## Crystals that contain nitrogen: densities

The table below lists the densities of 11 crystals that contain nitrogen, as calculated with MACE-MPA-0 in MACE 0.3.16. Unlike the other quantities, the mean atomic mass is not calculated but derived from the chemical formula.

| crystal | structure | mean atomic mass (u) | density (g/cm³) |
|---|---|---|---|
| Ta3AlCN3 | Pmm2 | 77.98 | 12.249 |
| NaNbN2 | R-3m | 35.98 | 4.833 |
| Al4AsN3 | Cm | 28.11 | 3.507 |
| HfTiSnN3 | P3m1 | 64.51 | 7.981 |
| CrMo3C2N2 | P-3m1 | 48.99 | 8.419 |
| Al2InBN4 | Cm | 29.45 | 4.630 |
| Ga3InN4 | Amm2 | 47.50 | 6.226 |
| Ga2In2AsN3 | P3m1 | 60.75 | 6.095 |
| Co4N | Pm-3m | 49.95 | 8.233 |
| ScB3N4 | P-43m | 16.68 | 3.553 |
| Zr2Hf3TiN6 | C2/m | 70.82 | 10.150 |

In general, the density increases with the mean atomic mass, although the correspondence is not strict. One departure concerns HfTiSnN3 and CrMo3C2N2. With a mean atomic mass of 64.51 u, HfTiSnN3 exceeds CrMo3C2N2 (48.99 u), while its density, at 7.981 g/cm³, is lower than that of CrMo3C2N2, at 8.419 g/cm³. Density is the mean atomic mass divided by the volume per atom. For HfTiSnN3, the volume per atom is 13.42 Å³, against 9.66 Å³ for CrMo3C2N2, and this larger volume more than offsets its heavier atoms. That is why HfTiSnN3 is the less dense crystal. Ta3AlCN3 stands at the upper end of the range, with a density of 12.249 g/cm³, and Al4AsN3 at the lower end, with 3.507 g/cm³.